Listed below are 9 crystals of three elements together with their effective electron mass and minimum direct gap. These values were obtained from calculations with TASK performed in GPAW. The atomic positions and cell shapes were taken from an earlier relaxation with r2SCAN. The mean atomic mass required no calculation of the crystal and was obtained from the formula alone.

<table>
<tr><th>crystal</th><th>structure</th><th>mean atomic mass (u)</th><th>electron mass (mₑ)</th><th>minimum direct gap (eV)</th></tr>
<tr><td>GaBAs2</td><td>P-4m2</td><td>57.6</td><td>0.24</td><td>1.325</td></tr>
<tr><td>SrAl2As2</td><td>P6_3/mmc</td><td>58.3</td><td>0.32</td><td>2.115</td></tr>
<tr><td>CsPbBr3</td><td>cubic perovskite</td><td>116.0</td><td>0.25</td><td>2.961</td></tr>
<tr><td>TaRuP</td><td>half-Heusler</td><td>104.3</td><td>0.30</td><td>2.503</td></tr>
<tr><td>NaBiSe2</td><td>R-3m</td><td>97.5</td><td>0.25</td><td>2.278</td></tr>
<tr><td>MgHgO2</td><td>R-3m</td><td>64.2</td><td>0.56</td><td>3.406</td></tr>
<tr><td>MgCdO2</td><td>Pmmn</td><td>42.2</td><td>0.32</td><td>3.085</td></tr>
<tr><td>LiMgSb</td><td>P6_3mc</td><td>51.0</td><td>0.41</td><td>3.155</td></tr>
<tr><td>LiAlSe2</td><td>R3m</td><td>48.0</td><td>0.26</td><td>2.464</td></tr>
</table>

The largest minimum direct gap in the table was found for MgHgO2 (3.406 eV), the smallest for GaBAs2 (1.325 eV). Crystals with a larger effective electron mass generally also had a larger minimum direct gap. A comparison of SrAl2As2 and CsPbBr3 gave a contrary result: SrAl2As2 had a larger effective electron mass (0.32 mₑ, against 0.25 mₑ for CsPbBr3), but its minimum direct gap was smaller (2.115 eV, against 2.961 eV). Among the crystals in the table, 3 contain magnesium. Their mean minimum direct gap was 3.215 eV, while that of the others was 2.274 eV.